**Results table: mean nearest-neighbour distance and formation energy of crystals that contain hafnium**

Below are 17 crystals that contain hafnium with their mean nearest-neighbour distance and formation energy, as calculated using VASP 6.6.1 with r2SCAN.

| crystal | mean nearest-neighbour distance (Å) | formation energy (eV/atom) |
|---|---|---|
| HfSi2SnO8 (P2) | 1.821 | −2.7138 |
| HfWSiGeO8 (P-1) | 1.846 | −2.5588 |
| HfTi2GeO8 (Pmm2) | 1.890 | −2.9518 |
| HfTiMoN3 (Pm) | 2.109 | −1.4646 |
| ZrHfTi2N4 (Cm) | 2.150 | −1.9531 |
| HfW5N6 (P-6m2) | 2.167 | −0.2799 |
| HfSn2Pb3O9 (Cmmm) | 2.189 | −2.0071 |
| Sr3Sc2HfO9 (P-3m1) | 2.214 | −3.2646 |
| HfNbN2 (P4/mmm) | 2.236 | −1.5121 |
| ZrHfNi8As4 (Cmmm) | 2.397 | −0.5562 |
| HfTiTa2Si8 (Cm) | 2.509 | −0.3929 |
| HfS2 (Pca2_1) | 2.519 | −1.6827 |
| HfTi5Ga4 (P4/m) | 2.609 | −0.4648 |
| Zr3HfSe8 (P1) | 2.668 | −1.4570 |
| HfV2 (cubic Laves) | 2.725 | 0.0580 |
| HfPd3 (R-3m) | 2.787 | −0.8893 |
| HfCd3 (I4/mmm) | 3.012 | 0.0455 |

Formation energy and mean nearest-neighbour distance tend to rise together here, with some exceptions. One exception: HfW5N6 has the higher formation energy (−0.2799 eV/atom against −1.6827 eV/atom for HfS2), yet its mean nearest-neighbour distance (2.167 Å) is smaller than that of HfS2 (2.519 Å). Likewise, HfTiMoN3 shows a higher formation energy than Sr3Sc2HfO9 (−1.4646 eV/atom vs. −3.2646 eV/atom), while its mean nearest-neighbour distance is smaller (2.109 Å vs. 2.214 Å). Mean formation energy: −2.6992 eV/atom for the 5 crystals that contain oxygen, −0.8791 eV/atom for all others. Formation energy ranges from −3.2646 eV/atom for Sr3Sc2HfO9 up to 0.0580 eV/atom for HfV2.